Crystals of two elements: formation energy, Drude plasma energy and product of resistivity and mean free path

For 8 crystals of two elements, the formation energy, Drude plasma energy and product of resistivity and mean free path given below were obtained from PBE calculations carried out in GPAW.

| crystal | formation energy (eV/atom) | Drude plasma energy (eV) | resistivity × mean free path (×10⁻¹⁶ Ω m²) |
|---|---|---|---|
| YZn (CsCl type) | -0.363 | 4.171 | 10.91 |
| CuPt (WC type) | -0.134 | 6.833 | 8.17 |
| MgPd (CsCl type) | -0.720 | 7.539 | 8.15 |
| WMo (Imma) | -0.007 | 7.541 | 7.53 |
| Al3Ag (P4/mmm) | -0.026 | 9.401 | 7.49 |
| Al2Cu (I4/mcm) | -0.162 | 8.853 | 7.47 |
| VB2 (P6/mmm) | -0.729 | 5.971 | 7.23 |
| CuIr (WC type) | 0.136 | 5.911 | 6.77 |

YZn and CuIr mark the two ends of the product of resistivity and mean free path range, at 10.91 ×10⁻¹⁶ Ω m² and 6.77 ×10⁻¹⁶ Ω m² respectively. A comparison of the formation energy and product of resistivity and mean free path columns reveals no consistent trend.